We calculate the band gap and electron affinity of 8 films that contain sulfur with PBEsol in GPAW 26.7.0 with local orbitals and collect the values in the table below.

```
crystal          crystal structure    film  band gap (eV)  electron affinity (eV)
CuBiS2(010)                   Pnma   9.7 Å          0.456                     4.1
GeS(11-20)                     R3m  22.6 Å          0.555                     4.1
Pb6Te3Se2S(010)               C2/m  13.2 Å          0.742                     3.8
CuInS2(110)                  I-42d   5.8 Å          0.918                     4.2
GeSnSeS(11-20)                 R3m   4.0 Å          1.088                     3.7
Pb2SeS(11-20)                 R-3m   4.2 Å          1.601                     3.1
ZnS(11-20)                wurtzite   7.6 Å          2.750                     3.5
MgS(001)                 rock salt  10.4 Å          2.886                     2.9
```

A larger band gap tends to go with a smaller electron affinity. Compare CuInS2(110) with CuBiS2(010): CuInS2(110) has the larger band gap (0.918 eV versus 0.456 eV) but the larger electron affinity (4.2 eV versus 4.1 eV). CuInS2(110) has the largest electron affinity in the table, 4.2 eV, and MgS(001) the smallest, 2.9 eV.